This table gives minimum direct gap, volume per atom and density for 13 crystals of four elements. Calculations done in the unnamed plane-wave code at the PBE+D3(BJ)-ATM level.

\begin{tabular}{lrrr}
\hline
crystal & minimum direct gap (eV) & volume per atom (Å³) & density (g/cm³) \\
\hline
Ba2HfTiO6 (Pmm2) & 2.74 & 13.887 & 7.139 \\
RbGeIBr2 (P4/mmm) & 0.28 & 35.324 & 4.182 \\
YScSi2O7 (C2) & 4.96 & 12.245 & 3.723 \\
Al2GaInN4 (P-6m2) & 1.70 & 11.679 & 5.234 \\
LaBiS2O (P4/nmm) & 0.90 & 22.603 & 6.289 \\
AlGaIn2O6 (P-6m2) & 2.07 & 11.436 & 6.132 \\
Ba2ZrHfO6 (P4/mmm) & 3.49 & 14.774 & 7.197 \\
NbCu3Se3S (R3m) & 1.80 & 21.396 & 5.360 \\
AlGaIn2S6 (P-6m2) & 0.38 & 20.846 & 4.132 \\
MgZnAsF (P3m1) & 0.94 & 20.340 & 3.747 \\
GaInSeS (P3m1) & 0.53 & 25.375 & 4.836 \\
BaSrHf2O6 (P4/mmm) & 3.89 & 14.382 & 7.827 \\
Ba2ZrSnO6 (P4/mmm) & 2.52 & 14.598 & 6.604 \\
\hline
\end{tabular}

Volume per atom runs from 11.436 Å³ for AlGaIn2O6 up to 35.324 Å³ for RbGeIBr2. Minimum direct gap and volume per atom tend to move in opposite directions here. There are exceptions. One case that does not fit: Ba2ZrHfO6 against Al2GaInN4. The minimum direct gap of Ba2ZrHfO6 is larger (3.49 eV against 1.70 eV). Its volume per atom is larger (14.774 Å³ against 11.679 Å³). Mean volume per atom for the 7 crystals that contain oxygen: 14.846 Å³. For the rest: 22.493 Å³.